### Formation energy, mean nearest-neighbour distance and Debye temperature of crystals that contain nickel

The numbers in this table are calculated, not measured: formation energy, mean nearest-neighbour distance and Debye temperature for 11 crystals that contain nickel, from PET-OMat-S runs in UPET 0.3.1. Mean atomic mass comes straight from the formula, not from the calculations.

| crystal | formation energy (eV/atom) | mean atomic mass (u) | mean nearest-neighbour distance (Å) | elastic Debye temperature (K) |
|---|---|---|---|---|
| CoNiP2 (Pmma) | −0.4599 | 45 | 2.295 | 495.63 |
| Co10NiPd (P3m1) | 0.0317 | 63 | 2.459 | 459.37 |
| ZrNbNi2Si4 (Pmmm) | −0.2432 | 52 | 2.625 | 308.92 |
| Al9Co4Ni2 (R3) | −0.5053 | 40 | 2.432 | 550.22 |
| YNiIr (Pma2) | −0.6608 | 113 | 2.710 | 305.39 |
| NiPdSi4 (R-3m) | −0.2612 | 46 | 2.385 | 341.02 |
| NiPdSi2 (Pmm2) | −0.4340 | 55 | 2.384 | 389.91 |
| MnFe3Ni2Pt2 (Pmmm) | −0.1253 | 91 | 2.581 | 355.76 |
| NiCu3Pt2Ir3 (P31m) | 0.0322 | 135 | 2.633 | 331.91 |
| Fe4Ni2PdPt (P4/mmm) | −0.1058 | 80 | 2.596 | 405.37 |
| Mg2Co3Ni3C2 (P4mm) | −0.1296 | 43 | 2.040 | 536.92 |

The Debye temperature runs from 305.39 K for YNiIr up to 550.22 K for Al9Co4Ni2. In most cases the crystal with the higher Debye temperature has the smaller mean nearest-neighbour distance. Fe4Ni2PdPt and NiPdSi4 don't fit this. The Debye temperature of Fe4Ni2PdPt is higher (405.37 K vs. 341.02 K), but its mean nearest-neighbour distance of 2.596 Å is larger than the 2.385 Å of NiPdSi4. On average, the Debye temperature is 510.53 K for the 4 crystals that contain cobalt and 348.33 K for the others.